The density and transverse speed of sound of selected crystals that contain ruthenium, as calculated

What follows is a table of density and transverse speed of sound for 17 crystals that contain ruthenium, computed with UPET 0.3.1 at the PET-OMat-S level.

```
crystal,density (g/cm³),transverse speed of sound (km/s)
FeRuBi2O6 (R3),8.4,1.99
CaRu4Sb12 (Im-3),7.6,2.26
TaAlNiRu (P4mm),10.7,2.35
Al5CoPt3Ru (Amm2),10.6,2.38
NiRuSi4 (R-3m),5.3,2.47
CuAgIrRu (P4mm),13.2,2.52
Fe2RuBiO6 (R3),7.2,2.59
RuWSi (half-Heusler),10.5,2.61
NiPtRu2 (P-6m2),13.9,2.69
Ti2RhRu (P4/mmm),8.4,2.72
Al4Ni2IrRu (Pmm2),8.4,2.88
Nb3Al3Ru2 (Pmm2),7.3,2.95
Ru4Si3Ge (R3),8.6,3.12
NiRu2 (P-62m),11.2,3.23
TaAlRu2 (Heusler),11.5,3.25
Ru4Si3Ge (Pm),8.3,3.41
Al3Ni2Ru (Cmmm),6.6,3.49
```

Among the crystals listed, the highest transverse speed of sound belongs to Al3Ni2Ru (3.49 km/s) and the lowest transverse speed of sound to FeRuBi2O6 (1.99 km/s). In this table, the density and the transverse speed of sound show no clear relation to each other. Although the density of Ti2RhRu is close to that of Ru4Si3Ge (Pm), at 8.4 g/cm³ compared with 8.3 g/cm³, the two crystals have clearly different transverse speeds of sound, 2.72 km/s for Ti2RhRu and 3.41 km/s for Ru4Si3Ge (Pm).